The elastic constant C12 and elastic constant C13 of 10 crystals that contain indium were computed in Quantum ESPRESSO at the LDA level and are listed here.

```json
[
  {"crystal": "ScIn3Te4", "structure": "I-42m", "C12 (GPa)": 14.29, "C13 (GPa)": 24.1},
  {"crystal": "In2AsP", "structure": "I-42d", "C12 (GPa)": 52.16, "C13 (GPa)": 52.4},
  {"crystal": "In3AsP2", "structure": "I-4m2", "C12 (GPa)": 31.64, "C13 (GPa)": 53.8},
  {"crystal": "Al2InAs3", "structure": "I-4m2", "C12 (GPa)": 31.38, "C13 (GPa)": 54.3},
  {"crystal": "InAgO", "structure": "P4/mmm", "C12 (GPa)": 90.48, "C13 (GPa)": 74.6},
  {"crystal": "Al2GaInN4", "structure": "P3m1", "C12 (GPa)": 122.53, "C13 (GPa)": 102.5},
  {"crystal": "InB2N3", "structure": "P3m1", "C12 (GPa)": 168.08, "C13 (GPa)": 122.0},
  {"crystal": "InCuO2", "structure": "P6_3/mmc", "C12 (GPa)": 78.92, "C13 (GPa)": 122.3},
  {"crystal": "AlInO3", "structure": "P6_3/mmc", "C12 (GPa)": 167.78, "C13 (GPa)": 149.3},
  {"crystal": "InBN2", "structure": "P-4m2", "C12 (GPa)": 78.00, "C13 (GPa)": 166.4}
]
```

The elastic constant C12 and the elastic constant C13 mostly rise together across the table. The tendency fails for Al2GaInN4 and InBN2. Although Al2GaInN4 has the higher elastic constant C12, 122.53 GPa against 78.00 GPa, its elastic constant C13 of 102.5 GPa is lower than the 166.4 GPa of InBN2. Of the crystals listed, 3 contain arsenic. Their mean elastic constant C13 is 53.5 GPa, while that of the others is 108.7 GPa.